# Computed elastic constant C13 and shear modulus of selected crystals of space group R-3m

The 9 crystals of space group R-3m in the following table were each treated with rev-vdW-DF2 in CP2K 2026.2, and the table shows the calculated elastic constant C13 and shear modulus.

```
crystal   C13 (GPa)  shear modulus (GPa)
CaHfAs2        48.6                 50.7
CdI2            7.8                  8.7
Bi2TeS2        25.0                 22.4
SiGe           28.6                 54.9
Sb2Se3         23.3                 24.3
CdBr2          10.4                  9.8
Ge2SeS         38.8                 45.3
Ga2Te2Se       27.9                 12.0
CdCl2          11.5                 10.5
```

On the whole, the shear modulus is higher where the elastic constant C13 is higher. Compare Ga2Te2Se with Sb2Se3: Ga2Te2Se has the higher elastic constant C13 (27.9 GPa against 23.3 GPa) but the lower shear modulus (12.0 GPa against 24.3 GPa). The series CdCl2 10.5 GPa, CdBr2 9.8 GPa, CdI2 8.7 GPa differs in one element only, taken successively down its group. Along it, the shear modulus falls each time.